**A table of work function, mean nearest-neighbour distance and density of states near the Fermi level for films that contain aluminium**

Below are 8 films that contain aluminium with their work function, mean nearest-neighbour distance and density of states near the Fermi level, calculated with r2SCAN using GPAW.

```
crystal           crystal structure                     film  work function (eV)  mean nearest-neighbour distance (Å)  DOS within 0.2 eV of the Fermi level (states/eV per atom)
Zr3Al(0001)                P6_3/mmc                    7.5 Å                3.92                               2.9920                                                      1.637
AlB2(11-20)                  P6/mmm                    9.0 Å                4.86                               1.9120                                                      0.196
Al2Pd(311)             antifluorite                    7.1 Å                4.49                               2.4884                                                      0.438
Ti2Al3B10(10-11)                  –  10 Å, Ti at the surface                4.21                               1.8996                                                      0.353
Al4CuRu(11-20)                 R-3m                    6.1 Å                4.38                               2.4603                                                      0.594
TiAl(101)                    P4/mmm                    4.6 Å                4.39                               2.7592                                                      1.417
AlInAs2(10-10)                P-3m1                   10.0 Å                5.29                               2.6409                                                      0.422
AlMoB(001)                     Cmcm                    4.6 Å                4.31                               2.1359                                                      0.618
```

- By mean nearest-neighbour distance, Zr3Al(0001) comes out on top with 2.9920 Å and Ti2Al3B10(10-11) at the bottom with 1.8996 Å.
- On the whole, the mean nearest-neighbour distance and the density of states near the Fermi level rise together, though not in every case.
- AlInAs2(10-10) and AlMoB(001) are an exception. AlInAs2(10-10) has a larger mean nearest-neighbour distance than AlMoB(001) (2.6409 Å and 2.1359 Å), but a lower density of states near the Fermi level (0.422 states/eV per atom and 0.618 states/eV per atom).